Young's modulus, Debye temperature and longitudinal speed of sound of crystals of space group R3m

All values below are calculated results, not measurements: Young's modulus, Debye temperature and longitudinal speed of sound of 13 crystals of space group R3m, obtained with PET-OMat-S using UPET 0.3.1.

| crystal | Young's modulus (GPa) | elastic Debye temperature (K) | longitudinal speed of sound (km/s) |
|---|---|---|---|
| Al2NiAg | 105 | 343 | 5.06 |
| TiNbMoC2 | 292 | 578 | 7.31 |
| Al6GaSb2As5 | 88 | 334 | 5.16 |
| Ni3Ag4Rh | 127 | 296 | 4.44 |
| CrCdTeSe | 25 | 142 | 3.18 |
| Zr3N2 | 155 | 398 | 5.95 |
| ZnInAsSe | 63 | 240 | 3.99 |
| ZrTiNb2N4 | 298 | 595 | 7.56 |
| Si9C | 146 | 621 | 8.47 |
| TiNbSiC | 130 | 413 | 6.46 |
| ZrSiC2 | 146 | 494 | 7.17 |
| Na3LiBrCl3 | 12 | 163 | 3.50 |
| SrAsH | 47 | 254 | 3.81 |

Debye temperature ranges from 142 K for CrCdTeSe to 621 K for Si9C. Sorting by Debye temperature roughly sorts by longitudinal speed of sound as well, with a higher Debye temperature usually meaning a higher longitudinal speed of sound. Compare Al2NiAg with Al6GaSb2As5: Debye temperature 343 K against 334 K, so Al2NiAg has the higher Debye temperature. Its longitudinal speed of sound, 5.06 km/s, is still lower than the 5.16 km/s of Al6GaSb2As5. 4 of the crystals contain carbon. Their mean Debye temperature is 526 K, compared with 307 K for the rest.